## Calculated Fermi velocity and formation energy of crystals of two elements

Calculated Fermi velocity and formation energy are tabulated for 9 crystals of two elements. Calculations were done with PBEsol in GPAW. No calculation was needed for the mean atomic mass, which follows directly from the formula.

| crystal | structure | mean Fermi velocity (×10⁵ m/s) | mean atomic mass (u) | formation energy (eV/atom) |
|---|---|---|---|---|
| MnSi | P6_3/mmc | 3.018 | 41.51 | 0.311 |
| Ti2Zn | I4/mmm | 2.778 | 53.70 | -0.165 |
| FePd | P-3m1 | 2.967 | 81.13 | 0.056 |
| RhAs | NiAs type | 5.895 | 88.92 | -0.391 |
| TaNb | Cmmm | 5.381 | 136.93 | 0.000 |
| Pt2P | antifluorite | 3.848 | 140.38 | -0.253 |
| W3Mo | Cmmm | 7.505 | 161.87 | 0.003 |
| RuW3 | Cu3Au type | 5.907 | 163.15 | 0.256 |
| Hg3Sb | Pmmm | 10.716 | 180.88 | 0.030 |

At 10.716 ×10⁵ m/s, the Fermi velocity of Hg3Sb is the highest in the table. The lowest is that of Ti2Zn, at 2.778 ×10⁵ m/s. A higher Fermi velocity mostly goes with a higher mean atomic mass here. Compare RhAs (Fermi velocity 5.895 ×10⁵ m/s, mean atomic mass 88.92 u) with Pt2P (Fermi velocity 3.848 ×10⁵ m/s, mean atomic mass 140.38 u). RhAs has the higher Fermi velocity, yet the lower mean atomic mass. Similar Fermi velocity does not imply similar mean atomic mass, as shown by RhAs (5.895 ×10⁵ m/s, 88.92 u) and RuW3 (5.907 ×10⁵ m/s, 163.15 u).